The table lists ionisation energy, minimum direct gap and electron affinity for 9 films that contain silicon, calculated with LDA in CP2K. All structures were first relaxed with PBEsol and then used as input.

```
crystal          crystal structure                    film  ionisation energy (eV)  minimum direct gap (eV)  electron affinity (eV)
SiGeO4(100)                   Cmmm                   9.1 Å                     8.2                     2.36                    5.81
CsRbSiI5Br(010)               Imm2                   7.9 Å                     5.8                     0.52                    5.31
Si4AsN3O2(110)                   –  9 Å, As at the surface                     5.5                     1.48                    4.70
Si4SbN3O2(110)                   –  9 Å, Sb at the surface                     5.1                     1.73                    4.43
SiGeN2O(001)                  P2_1                   9.6 Å                     6.8                     3.00                    4.09
SiGe(110)              zinc blende        15.7 Å, H-capped                     4.3                     0.88                    3.39
Si2Ge3Sn(100)                I-4m2         4.1 Å, H-capped                     4.6                     1.47                    3.12
SiGe3(11-20)                  P3m1         5.9 Å, H-capped                     4.8                     2.38                    2.79
SiGe2Sn(11-20)                P3m1         4.1 Å, H-capped                     5.3                     2.91                    2.79
```

SiGeO4(100) has the highest ionisation energy, at 8.2 eV. SiGe(110) has the lowest, at 4.3 eV. Crystals with a larger electron affinity tend to have a higher ionisation energy as well. The tendency does not hold for SiGe(110) compared with SiGe2Sn(11-20). With electron affinity values of 3.39 eV and 2.79 eV, their ionisation energies are 4.3 eV and 5.3 eV, so the ionisation energy of SiGe(110) is lower. The comparison of Si4AsN3O2(110) with SiGeN2O(001) runs against the tendency too: electron affinity is 4.70 eV for Si4AsN3O2(110) and 4.09 eV for SiGeN2O(001), so Si4AsN3O2(110) has the larger electron affinity, but ionisation energy is 5.5 eV for Si4AsN3O2(110) and 6.8 eV for SiGeN2O(001), which makes it lower for Si4AsN3O2(110).